Lead-doped crystals: distance to the site's neighbours, substitution energy and density of states near the Fermi level

This table lists the distance to the site's neighbours, substitution energy and density of states near the Fermi level of 12 lead-doped crystals, as calculated with PBEsol in the unnamed code.

```
crystal    crystal structure                      defect  mean distance to neighbours (Å)  substitution energy (eV)  DOS within 0.4 eV of the Fermi level (states/eV per atom)
In3Pd2                 P-3m1  Pb-doped, cell of 30 atoms                           2.7934                       0.8                                                      0.294
Cu2Sb                 P4/nmm  Pb-doped, cell of 24 atoms                           2.8084                       0.5                                                      0.295
Ga4SbAs2N               Pmm2  Pb-doped, cell of 32 atoms                           2.6214                       0.2                                                      0.085
VO2                 P4_2/mnm  Pb-doped, cell of 24 atoms                           2.1909                       5.4                                                      0.489
WMo2                    C2/m  Pb-doped, cell of 36 atoms                           2.8123                       2.8                                                      0.574
Cu5Au3Sn8               P2/m  Pb-doped, cell of 32 atoms                           2.8502                       0.4                                                      0.348
HfTi4N4                 I4/m  Pb-doped, cell of 36 atoms                           2.3856                       7.7                                                      0.465
NaTiO2                   R3m  Pb-doped, cell of 28 atoms                           2.4050                       5.8                                                      0.435
Ti2O3                   R-3c  Pb-doped, cell of 40 atoms                           2.3894                       5.6                                                      0.541
CuSn2Sb3                  Cc  Pb-doped, cell of 36 atoms                           2.9261                       0.4                                                      0.196
Na3Sn                 I4/mmm  Pb-doped, cell of 32 atoms                           3.4148                       0.1                                                      0.375
MnAl12                  Im-3  Pb-doped, cell of 26 atoms                           2.9066                       1.4                                                      0.327
```

With 0.574 states/eV per atom, Pb-doped WMo2 has the highest density of states near the Fermi level listed, while Pb-doped Ga4SbAs2N has the lowest at 0.085 states/eV per atom. In most cases, the crystals whose substitution energy is higher also have a higher density of states near the Fermi level. Against the tendency, Pb-doped In3Pd2 has a higher substitution energy than Pb-doped Na3Sn (0.8 eV against 0.1 eV) and still a density of states near the Fermi level that is lower, 0.294 states/eV per atom against 0.375 states/eV per atom. A further exception is Pb-doped HfTi4N4: its substitution energy of 7.7 eV is higher than the 2.8 eV of Pb-doped WMo2, yet its density of states near the Fermi level, 0.465 states/eV per atom, is lower than that of Pb-doped WMo2 (0.574 states/eV per atom).

Here the defects carry no charge, and atoms are exchanged with the pure elements in computing their energies.